**Density of states near the Fermi level and work function of films with (0001) faces**

The table lists 6 films with (0001) faces with their density of states near the Fermi level and work function. We calculate all values with PBE in Quantum ESPRESSO 7.5. We take the structures as relaxed with LDA.

\begin{tabular}{lrrrr}
\hline
crystal & crystal structure & film & DOS within 0.2 eV of the Fermi level (states/eV per atom) & work function (eV) \\
\hline
Mg3Sn(0001) & P6\_3/mmc & 12.8 Å & 0.4 & 3.58 \\
Ti3Pb(0001) & P6\_3/mmc & 4.7 Å & 1.9 & 4.16 \\
NiCu(0001) & – & 8 Å, Cu at the surface & 1.1 & 4.97 \\
NiPd(0001) & – & 8 Å, Pd at the surface & 1.3 & 5.13 \\
Ni(0001) & – & 8 Å, Ni at the surface & 1.9 & 5.13 \\
FeNi(0001) & – & 8 Å, Fe at the surface & 1.1 & 5.26 \\
\hline
\end{tabular}

The work function neither rises nor falls in any clear way with the density of states near the Fermi level here.